Calculated minimum direct gap, electron affinity and mean nearest-neighbour distance for films with (111) faces that contain fluorine

What follows is a table of 8 films with (111) faces that contain fluorine. The minimum direct gap, electron affinity and mean nearest-neighbour distance in it were calculated at the r2SCAN level with the unnamed code.

| crystal | crystal structure | film | minimum direct gap (eV) | electron affinity (eV) | mean nearest-neighbour distance (Å) |
|---|---|---|---|---|---|
| Ge3F(111) | – | 10 Å, H-capped, F at the surface | 0.536 | 6.64 | 2.0891 |
| Cd3Br2F4(111) | – | 10 Å, Br at the surface | 2.685 | 4.85 | 2.3944 |
| Cd3Cl2F4(111) | – | 10 Å, Cl at the surface | 3.556 | 5.01 | 2.3694 |
| CdF2(111) | fluorite | 12.7 Å | 4.203 | 4.66 | 2.3333 |
| Ca3Br2F4(111) | – | 9 Å, Br at the surface | 4.827 | 3.01 | 2.4614 |
| Ca3Cl2F4(111) | – | 9 Å, Cl at the surface | 6.183 | 2.78 | 2.4305 |
| SrF2(111) | fluorite | 10.2 Å | 7.285 | 0.88 | 2.4881 |
| CaF2(111) | fluorite | 12.6 Å | 7.817 | 0.89 | 2.3448 |

Of all the entries, Ge3F(111) has the smallest minimum direct gap (0.536 eV), while CaF2(111) has the largest (7.817 eV). As a rough rule, crystals with a larger electron affinity here tend to have a smaller minimum direct gap, though not in every case. Compare Cd3Cl2F4(111) with Cd3Br2F4(111). Although Cd3Cl2F4(111) has the larger electron affinity, 5.01 eV against 4.85 eV, its minimum direct gap of 3.556 eV is larger than that of Cd3Br2F4(111), 2.685 eV. If you take the 3 entries that contain calcium, their minimum direct gap averages 6.276 eV. For the others the average is 3.653 eV.